**Table of crystals of space group P-6m2 that contain titanium with lattice parameter a and basal-plane Drude plasma energy**

Below are 9 crystals of space group P-6m2 that contain titanium. The columns give their lattice parameter a and basal-plane Drude plasma energy. These values come from PBEsol calculations in VASP 6.6.1.

| crystal | a (Å) | basal-plane Drude plasma energy (eV) |
|---|---|---|
| TiW2N3 | 2.85 | 4.6 |
| TiNb2CN2 | 2.95 | 4.4 |
| TiTa2N3 | 2.91 | 3.7 |
| HfTi | 3.05 | 3.7 |
| ZrTi | 3.04 | 3.5 |
| TiMo2CN2 | 2.86 | 3.3 |
| TiNb2N3 | 2.92 | 3.2 |
| TiW2CN2 | 2.87 | 3.0 |
| TiWN2 | 2.87 | 2.2 |

Of all crystals here, TiW2N3 has the highest basal-plane Drude plasma energy. Its value is 4.6 eV. The lowest basal-plane Drude plasma energy is that of TiWN2, at 2.2 eV. No clear link between the lattice parameter a and the basal-plane Drude plasma energy appears in this table.